## Log entry, crystals that contain arsenic: effective hole mass, effective electron mass and Young's modulus

We ran r2SCAN+D3(BJ) calculations in VASP on 9 crystals that contain arsenic and collected their effective hole mass, effective electron mass and Young's modulus in the table below.

```
crystal     structure  hole mass (mₑ)  electron mass (mₑ)  Young's modulus (GPa)
BAs       zinc blende           0.219                0.29                  316.6
GaAs      zinc blende           0.124                0.06                  117.6
AlAs      zinc blende           0.271                0.31                  114.5
Al4SbAs3        P-43m           0.241                0.20                  104.6
Al2SbAs         P-4m2           0.229                0.19                   96.2
Al4Sb3As        P-43m           0.209                0.18                   88.6
MgGeAs2         I-42d           0.199                0.11                   76.7
AsPTe3           C2/m           0.131                0.13                   57.2
As2O3           Fd-3m           3.217                1.31                   27.4
```

As far as this table goes, the Young's modulus and the effective hole mass are not related in any obvious way. Look at BAs 316.6 GPa, AlAs 114.5 GPa, GaAs 117.6 GPa. One element moves down its group each time, yet the Young's modulus changes direction along the way.